## The bulk modulus, density, volume per atom and density of states near the Fermi level of crystals of three elements

This table gives 12 crystals of three elements and their bulk modulus, density, volume per atom and density of states near the Fermi level. All values come from PBE+D3(BJ) calculations run in VASP 6.6.1.

| crystal | structure | bulk modulus (GPa) | density (g/cm³) | volume per atom (Å³) | DOS within 0.2 eV of the Fermi level (states/eV per atom) |
|---|---|---|---|---|---|
| PtIrO4 | P-3m1 | 80.1 | 10.460 | 11.9 | 0.4 |
| IrAsI | P3m1 | 64.3 | 9.817 | 22.2 | 0.4 |
| PtSnTe4 | P-3m1 | 60.1 | 8.428 | 27.1 | 0.5 |
| Re2Se3S | P3m1 | 47.2 | 9.650 | 18.4 | 0.7 |
| Tl2BiSb | P4/mmm | 43.6 | 10.393 | 29.5 | 0.5 |
| Ge2Se3S | P3m1 | 39.2 | 5.320 | 21.5 | 0.2 |
| GeSeS | P-3m1 | 39.0 | 4.886 | 20.8 | 0.2 |
| TiSnTe4 | P2/m | 37.5 | 6.545 | 28.6 | 0.5 |
| ZrTeSe | P-6m2 | 35.1 | 6.180 | 26.7 | 0.4 |
| HfTeSe | P3m1 | 32.4 | 8.052 | 26.5 | 0.2 |
| Al2BiSb | P4mm | 30.8 | 5.996 | 26.6 | 0.2 |
| HgPBr | Cm | 28.4 | 6.040 | 28.5 | 0.1 |

Most crystals with a higher density also show a higher bulk modulus. The tendency does not hold for HfTeSe and Ge2Se3S. The density of HfTeSe is higher: 8.052 g/cm³ against 5.320 g/cm³. But its bulk modulus is lower: 32.4 GPa against 39.2 GPa.

An additional exception involves HgPBr and GeSeS. HgPBr has a higher density, with 6.040 g/cm³ against 4.886 g/cm³ for GeSeS. Its bulk modulus of 28.4 GPa is nevertheless lower than the 39.0 GPa of GeSeS. The bulk modulus of PtIrO4 is 80.1 GPa. This is the highest value in the table. The bulk modulus of HgPBr is the lowest, at 28.4 GPa. The density is almost equal for PtIrO4 (10.460 g/cm³) and Tl2BiSb (10.393 g/cm³). The bulk modulus is not: 80.1 GPa against 43.6 GPa.